Calculations with MS2 in GPAW supplied the Fermi velocity and density of states near the Fermi level shown for the 9 crystals with the bcc structure in this table. All structures were first relaxed with PBEsol, and the properties were then calculated on those geometries.

| crystal | mean Fermi velocity (×10⁵ m/s) | DOS within 0.2 eV of the Fermi level (states/eV per atom) |
|---|---|---|
| Ta | 6.142 | 1.3 |
| Mo | 8.106 | 0.6 |
| V | 4.045 | 1.7 |
| Fe | 4.842 | 0.8 |
| Nb | 5.716 | 1.5 |
| Co | 5.237 | 0.9 |
| Mn | 4.302 | 1.5 |
| Ti | 3.107 | 2.2 |
| Ni | 5.147 | 0.8 |

Crystals with a higher Fermi velocity tend to have a lower density of states near the Fermi level, though the trend is not strict. Among the crystals that break the pattern are Nb and Fe, where a higher Fermi velocity for Nb (5.716 ×10⁵ m/s against 4.842 ×10⁵ m/s) goes with a higher density of states near the Fermi level (1.5 states/eV per atom against 0.8 states/eV per atom). The Fermi velocity ranges from 3.107 ×10⁵ m/s for Ti to 8.106 ×10⁵ m/s for Mo.